Collected here are the surface energy and band gap of 16 films that contain beryllium, as obtained from PBEsol calculations in Quantum ESPRESSO 7.5.

```
crystal            crystal structure    film  surface energy (J/m²)  band gap (eV)
CaBe2Ge2(110)                 P4/nmm   8.0 Å                   1.06            0.0
MnBe2Co(110)                 Heusler   5.6 Å                   2.93            0.0
BeAlB(110)              half-Heusler   3.5 Å                   1.89            0.0
VBe2(10-10)                 P6_3/mmc  11.3 Å                   3.03            0.0
MnBe3(111)                Cu3Au type   7.4 Å                   2.73            0.0
BeCo2Si(110)                 Heusler   7.5 Å                   2.65            0.0
Be2GaCo4Ge(11-20)               R-3m   3.8 Å                   2.45            0.0
BeOs2Si(110)                 Heusler   8.1 Å                   2.69            0.0
Be4CdSe5(100)                  I-4m2   5.6 Å                   0.56            0.8
NaBeAs(11-20)               P6_3/mmc   5.7 Å                   0.95            1.3
Be3HgSe2S2(11-20)                R3m   5.5 Å                   0.31            1.5
BeSe(110)                zinc blende   5.4 Å                   0.67            1.7
ZnBeHgTe3(010)                    Cm   4.3 Å                   0.25            1.9
Zn3BeSeS3(11-20)                 R3m   9.4 Å                   0.41            2.4
MgBeO2(11-20)                   P3m1   7.5 Å                   0.70            3.5
ZnBe3O4(110)                    Amm2   3.9 Å                   1.28            3.5
```

In most cases, a crystal with a larger band gap has a lower surface energy. Against this trend, ZnBe3O4(110) has a larger band gap than Be4CdSe5(100) (3.5 eV and 0.8 eV), but a surface energy that is higher, 1.28 J/m² as opposed to 0.56 J/m². With 3.03 J/m², VBe2(10-10) shows the highest surface energy of the set, whereas ZnBeHgTe3(010), at 0.25 J/m², shows the lowest surface energy. Taken on their own, the 3 crystals that contain cobalt give a mean surface energy of 2.68 J/m², against 1.27 J/m² for the rest.